Calculated change in volume per atom, substitution energy and distance to the site's neighbours of iron-doped crystals that contain silicon

The table lists the change in volume per atom, substitution energy and distance to the site's neighbours of 11 iron-doped crystals that contain silicon. All values were calculated with PBEsol in VASP.

| crystal | crystal structure | defect | change in volume (%) | substitution energy (eV) | mean distance to neighbours (Å) |
|---|---|---|---|---|---|
| LuNbSi2O8 | I-4m2 | Fe-doped, cell of 36 atoms | 1.113 | 5.98 | 1.72 |
| KAlSiO4 | P6_3 | Fe-doped, cell of 42 atoms | 1.335 | 6.84 | 1.78 |
| VSiC2 | R3m | Fe-doped, cell of 28 atoms | -0.747 | 1.06 | 1.93 |
| CoSi2 | R-3m | Fe-doped, −2.25% biaxial strain in the (111) plane, cell of 24 atoms | 0.276 | 0.62 | 2.28 |
| CoNiSi4 | Pmmn | Fe-doped, cell of 24 atoms | 0.194 | 0.35 | 2.29 |
| CoNi2Si6 | Immm | Fe-doped, cell of 36 atoms | -0.042 | 0.09 | 2.29 |
| CoCuSi4 | R-3m | Fe-doped, cell of 24 atoms | -0.260 | 0.04 | 2.29 |
| LaRuSi | P4/nmm | Fe-doped, cell of 24 atoms | -0.891 | 0.60 | 2.35 |
| CaNi4Si2Pb | P-6m2 | Fe-doped, cell of 32 atoms | 0.003 | 0.92 | 2.40 |
| Co8Si7Ge | R3 | Fe-doped, cell of 32 atoms | 0.139 | 0.29 | 2.52 |
| Co3IrSi4 | R3 | Fe-doped, cell of 32 atoms | -1.547 | 0.00 | 2.53 |

In most pairs of crystals, the one with the higher substitution energy has the smaller distance to the site's neighbours. Fe-doped CaNi4Si2Pb and Fe-doped CoNiSi4 break the tendency. With 0.92 eV, the substitution energy of Fe-doped CaNi4Si2Pb is higher than the 0.35 eV of Fe-doped CoNiSi4. Its distance to the site's neighbours, 2.40 Å, is larger than the 2.29 Å of Fe-doped CoNiSi4. Fe-doped Co3IrSi4 has the largest distance to the site's neighbours in the table, at 2.53 Å. Fe-doped LuNbSi2O8 has the smallest, at 1.72 Å. Defect energies refer to exchange of atoms with the pure elements. The defects are neutral.